The lattice parameters a of 8 crystals of space group P222_1 follow. They were calculated with the unnamed code, using r2SCAN. The mass column needs no calculation. The formula fixes it.

| crystal | mean atomic mass (u) | a (Å) |
|---|---|---|
| AlInAg2Te4 | 108.49 | 6.454 |
| GaInSbAs | 95.31 | 6.110 |
| GaInAg2Se4 | 89.52 | 6.097 |
| GaInSbP | 84.32 | 6.013 |
| AlGaSbP | 62.36 | 5.793 |
| AlGaAsN | 46.41 | 5.030 |
| AlGaPN | 35.42 | 4.931 |
| AlGaSbN | 58.12 | 4.925 |

AlInAg2Te4 has the largest lattice parameter a in the table, 6.454 Å. AlGaSbN has the smallest lattice parameter a, 4.925 Å. There is a positive tendency. Where the mean atomic mass is higher, the lattice parameter a is mostly larger too.

An exception: AlGaSbN has a higher mean atomic mass than AlGaAsN (58.12 u against 46.41 u). Its lattice parameter a is smaller all the same (4.925 Å against 5.030 Å). Series: AlGaPN 4.931 Å, AlGaAsN 5.030 Å, AlGaSbN 4.925 Å. One element is replaced by the next one down its group. The lattice parameter a shows no steady trend. Of the crystals listed, 3 contain nitrogen. Mean lattice parameter a: 4.962 Å. Mean for the remainder: 6.093 Å.